**Crystals that contain oxygen: effective hole mass and band gap**

Here are the calculated effective hole mass and band gap of 10 crystals that contain oxygen. Method: PBEsol, run in FLEUR. The structures were relaxed beforehand with PBE.

| crystal | structure | hole mass (mₑ) | band gap (eV) |
|---|---|---|---|
| ZrSO | half-Heusler | 0.569 | 1.096 |
| AgBiO2 | C2/c | 0.592 | 1.081 |
| RbLuO2 | R-3m | 0.905 | 3.194 |
| Mg2ZnO3 | P-3m1 | 1.045 | 2.835 |
| GaInO3 | P6_3/mmc | 1.599 | 1.216 |
| ZrGeO4 | Cmmm | 1.700 | 1.220 |
| HfSnO4 | Cmmm | 1.727 | 2.076 |
| ZrSnO4 | Cmmm | 1.771 | 1.927 |
| LaY2ScO6 | R3 | 1.999 | 4.212 |
| HfO2 | rutile | 2.261 | 3.800 |

The effective hole mass and the band gap mostly go together: a larger effective hole mass usually means a larger band gap. Not all crystals follow this. ZrGeO4 has a larger effective hole mass than RbLuO2, 1.700 mₑ against 0.905 mₑ. Its band gap, 1.220 eV, is still smaller than the 3.194 eV of RbLuO2.

The same holds for ZrSnO4 and Mg2ZnO3. ZrSnO4 has a larger effective hole mass than Mg2ZnO3 (1.771 mₑ and 1.045 mₑ). Its band gap, however, is smaller (1.927 eV and 2.835 eV). The 3 crystals that contain zirconium have a mean band gap of 1.414 eV. For the others, the mean is 2.631 eV. Band gaps from PBEsol are usually smaller than measured ones.